We calculated the elastic constant C11 and mean nearest-neighbour distance of 11 crystals of four elements with MACE-MPA-0+D3(BJ), using MACE 0.3.16. The values are collected below. Mean atomic masses come directly from the formulas, not from the calculations.

```
crystal    structure  C11 (GPa)  mean nearest-neighbour distance (Å)  mean atomic mass (u)
YSc2Al2N5        R3m      406.8                                2.172                 30.28
Li2TaPO6         R-3      333.4                                1.796                 32.18
ErYV2O8          I-4      248.2                                1.853                 40.50
YSc3InN5         R3m      379.1                                2.280                 40.86
Na2TaNbO6      Fm-3m      412.5                                2.149                 41.58
LaSc2RuO6         R3      201.3                                2.073                 42.59
K2SrH2Br2     P4/mmm       37.4                                2.791                 46.81
Cd2GeSnO6         R3      317.0                                1.993                 51.22
Ga4SbAsP2      P-42m      107.4                                2.422                 67.19
GaInSeS        P-6m2       73.6                                2.512                 73.89
WMoTe2Se2      P-6m2      142.2                                2.631                115.49
```

Sorting by elastic constant C11 roughly reverses the order by mean atomic mass: a higher elastic constant C11 mostly goes with a lower mean atomic mass. Compare Na2TaNbO6 and Li2TaPO6: the elastic constant C11 of Na2TaNbO6 is higher (412.5 GPa against 333.4 GPa), while its mean atomic mass of 41.58 u is higher than the 32.18 u of Li2TaPO6. The 3 crystals that contain yttrium have a mean elastic constant C11 of 344.7 GPa, the others one of 203.1 GPa.